# Crystals that contain iridium compared by c-axis phonon-limited resistivity at 300 K and c-axis product of resistivity and mean free path

Calculated values only: c-axis phonon-limited resistivity at 300 K and c-axis product of resistivity and mean free path of 14 crystals that contain iridium, obtained with the unnamed plane-wave code at the r2SCAN level. The mean atomic mass is not a calculated result. It follows directly from the formula.

```
crystal	c-axis phonon-limited resistivity at 300 K (μΩ cm)	c-axis product of resistivity and mean free path (×10⁻¹⁶ Ω m²)	mean atomic mass (u)
TaCuIr2 (P4/mmm)	13	29.0	157.2
IrW (P4/mmm)	8	10.2	188.0
In2Ir (P4/mmm)	8	15.3	140.6
Ir3Si2 (P-3m1)	5	15.3	126.6
Hf2Al3Ir (R-3m)	19	12.9	105.0
Pt3Ir (P4/mmm)	16	6.1	194.4
Al3NiIrRu (P4mm)	8	27.0	72.2
Ga4CuIr (I422)	48	13.2	89.1
NbRhIr2 (P4/mmm)	8	12.1	145.1
TiIr3 (I4/mmm)	22	8.8	156.1
Al4CuIr (I422)	27	16.2	60.6
IrRu (P4/nmm)	9	4.9	146.6
In3Ir2 (P-3m1)	30	17.2	145.8
IrRu (WC type)	8	4.8	146.6
```

At 48 μΩ cm, the c-axis phonon-limited resistivity at 300 K of Ga4CuIr is the highest in the set, while Ir3Si2 sits at the bottom with 5 μΩ cm. Here the c-axis product of resistivity and mean free path gives no useful hint about the c-axis phonon-limited resistivity at 300 K.